**Bulk modulus and formation energy for crystals of three elements**

The table below gives the bulk modulus and formation energy of 9 crystals of three elements, which I calculated with PBEsol in GPAW 26.7.0.

<table>
<tr><th>crystal</th><th>bulk modulus (GPa)</th><th>formation energy (eV/atom)</th></tr>
<tr><td>BaPCl (Cc)</td><td>34.48</td><td>-1.05</td></tr>
<tr><td>AuSiAs (half-Heusler)</td><td>109.05</td><td>0.20</td></tr>
<tr><td>HgCdTe2 (P3m1)</td><td>41.73</td><td>-0.27</td></tr>
<tr><td>Fe3GeC (Pm-3m)</td><td>273.05</td><td>-0.04</td></tr>
<tr><td>AlNiCu (Imm2)</td><td>166.18</td><td>-0.35</td></tr>
<tr><td>Al2HgS4 (I-4)</td><td>40.55</td><td>-0.86</td></tr>
<tr><td>AlAgS2 (I-42d)</td><td>74.79</td><td>-0.76</td></tr>
<tr><td>Mg3ZnSe4 (P-43m)</td><td>51.74</td><td>-1.07</td></tr>
<tr><td>LiInS2 (P3m1)</td><td>37.54</td><td>-0.87</td></tr>
</table>

The bulk modulus is highest for Fe3GeC and lowest for BaPCl. On the whole, the bulk modulus rises with the formation energy, though not for every pair. The tendency does not hold for HgCdTe2 and AlAgS2. Although HgCdTe2 has the higher formation energy, -0.27 eV/atom compared with -0.76 eV/atom, its bulk modulus of 41.73 GPa is lower than the 74.79 GPa of AlAgS2.